# Results: distance to the site's neighbours and change in volume per atom of point defects in crystals that contain aluminium

For 9 point defects in crystals that contain aluminium, we calculated the distance to the site's neighbours and change in volume per atom with PBE in the unnamed code, and the results are collected below.

```json
[
  {"crystal": "AlGaIn2Sb4", "crystal structure": "Cm", "defect": "Ge-doped, cell of 32 atoms", "mean distance to neighbours (Å)": 2.7615, "change in volume (%)": 0.71},
  {"crystal": "KAlF4", "crystal structure": "I-4m2", "defect": "Cs-doped, cell of 48 atoms", "mean distance to neighbours (Å)": 3.0618, "change in volume (%)": 3.90},
  {"crystal": "AlGa4P5", "crystal structure": "Imm2", "defect": "20% C", "mean distance to neighbours (Å)": 2.0568, "change in volume (%)": -9.25},
  {"crystal": "AlCuSeS", "crystal structure": "Cm", "defect": "11.1% Cl, −2.25% biaxial strain in the (11-20) plane", "mean distance to neighbours (Å)": 2.6920, "change in volume (%)": 2.42},
  {"crystal": "Al6As", "crystal structure": "R-3m", "defect": "8.33% Ge", "mean distance to neighbours (Å)": 2.6364, "change in volume (%)": 0.80},
  {"crystal": "AlInSbP", "crystal structure": "R3m", "defect": "14.3% S", "mean distance to neighbours (Å)": 2.6495, "change in volume (%)": 1.31},
  {"crystal": "AlIn4Sb3N2", "crystal structure": "R3m", "defect": "Te-doped, cell of 30 atoms", "mean distance to neighbours (Å)": 2.8933, "change in volume (%)": 0.82},
  {"crystal": "Al13Os4", "crystal structure": "C2/m", "defect": "Cd-doped, cell of 34 atoms", "mean distance to neighbours (Å)": 2.8161, "change in volume (%)": 1.29},
  {"crystal": "AlGaBAs3", "crystal structure": "P3m1", "defect": "Zn-doped, cell of 54 atoms", "mean distance to neighbours (Å)": 2.4069, "change in volume (%)": -0.36}
]
```

There is a general tendency here: where the distance to the site's neighbours is larger, the change in volume per atom is usually larger as well. Comparing Te-doped AlIn4Sb3N2 and AlCuSeS with 11.1% Cl shows an exception. The distance to the site's neighbours is larger for Te-doped AlIn4Sb3N2 (2.8933 Å) than for AlCuSeS with 11.1% Cl (2.6920 Å). The change in volume per atom, however, is smaller for Te-doped AlIn4Sb3N2 (0.82 %) than for AlCuSeS with 11.1% Cl (2.42 %). Averaged over the 3 entries that contain gallium, the distance to the site's neighbours comes to 2.4084 Å, against 2.7915 Å for the remaining crystals. The distance to the site's neighbours ranges from 2.0568 Å for AlGa4P5 with 20% C up to 3.0618 Å for Cs-doped KAlF4.